For 12 crystals that contain oxygen, the table gives the volume per atom and density calculated with rev-vdW-DF2 in Quantum ESPRESSO 7.5. Mean atomic masses in the table follow from the formulas and are not results of the calculations.

```
crystal          volume per atom (Å³)  mean atomic mass (u)  density (g/cm³)
PtTeO (P3m1)                     16.6                 112.9            11.28
ZrPbCO (P3m1)                    18.9                  81.6             7.16
SnPbCO (P3m1)                    19.2                  88.5             7.64
AuO2 (R-3m)                      12.7                  76.3             9.95
CdPbO2 (P4mm)                    17.6                  87.9             8.28
Bi4Te4SO (P2/m)                  29.8                 139.4             7.76
GeSnO2 (P4/nmm)                  16.0                  55.8             5.78
HfPbCO (P3m1)                    18.6                 103.4             9.25
ZnO (P4_2/mnm)                   12.6                  40.7             5.37
Co2SeSO (P-6m2)                  13.1                  49.0             6.22
TiPbCO (P3m1)                    16.3                  70.8             7.20
MgGeO2 (P4mm)                    15.6                  32.2             3.47
```

As a rule, a higher mean atomic mass goes with a higher density in this table, though not in every case. Not every pair follows this. For SnPbCO, the mean atomic mass is higher than for AuO2 (88.5 u against 76.3 u), but the density is lower (7.64 g/cm³ against 9.95 g/cm³). Density is the mean atomic mass divided by the volume per atom. For SnPbCO, a volume per atom of 19.2 Å³ against 12.7 Å³ for AuO2 more than offsets its heavier atoms, which is why SnPbCO is the less dense crystal. A further exception is Bi4Te4SO: its mean atomic mass of 139.4 u is higher than the 103.4 u of HfPbCO, yet its density, 7.76 g/cm³, is lower than that of HfPbCO (9.25 g/cm³). Comparing Bi4Te4SO and HfPbCO, the heavier atoms of Bi4Te4SO would raise its density, but they take up more room (29.8 Å³ against 18.6 Å³ per atom). As density is the mean atomic mass over the volume per atom, this makes Bi4Te4SO the less dense of the two. The highest density in the table belongs to PtTeO (11.28 g/cm³), the lowest to MgGeO2 (3.47 g/cm³).